# Calculated Young's modulus and elastic constant C12 for crystals of space group P3m1 that contain selenium

Below you find the Young's modulus and elastic constant C12 of 8 crystals of space group P3m1 that contain selenium. None of these values were measured. They were calculated with PET-OMat-S in UPET.

| crystal | Young's modulus (GPa) | C12 (GPa) |
|---|---|---|
| HgPbTeSe | 8.76 | 25.4 |
| MgHg3Te2Se2 | 34.57 | 30.6 |
| Hg4TeSeS2 | 36.66 | 33.2 |
| MgCdHgSe3 | 40.06 | 34.2 |
| Mn4Hg2SeS5 | 43.74 | 44.2 |
| Mg6TeSeS4 | 45.12 | 38.2 |
| Mg2HgSeS2 | 45.14 | 38.9 |
| MgPb2Se2S | 64.98 | 33.7 |

There is a tendency in the table. Crystals with a higher elastic constant C12 generally show a higher Young's modulus. It holds for most crystals, but not necessarily for all. Be careful with this trend. For Mn4Hg2SeS5, the elastic constant C12 is 44.2 GPa and the Young's modulus is 43.74 GPa. For MgPb2Se2S, the elastic constant C12 is 33.7 GPa and the Young's modulus is 64.98 GPa. Here the higher elastic constant C12 comes with a Young's modulus that is lower.

The table contains 5 crystals that contain sulfur. For these, the mean elastic constant C12 comes to 37.6 GPa. For all others it comes to 30.1 GPa. The elastic constant C12 is highest for Mn4Hg2SeS5. Its value is 44.2 GPa. The elastic constant C12 is lowest for HgPbTeSe. Its value is 25.4 GPa. MgCdHgSe3 and MgPb2Se2S make an instructive pair. The elastic constant C12 is 34.2 GPa for MgCdHgSe3 and 33.7 GPa for MgPb2Se2S. The Young's modulus, however, is 40.06 GPa for MgCdHgSe3 and 64.98 GPa for MgPb2Se2S.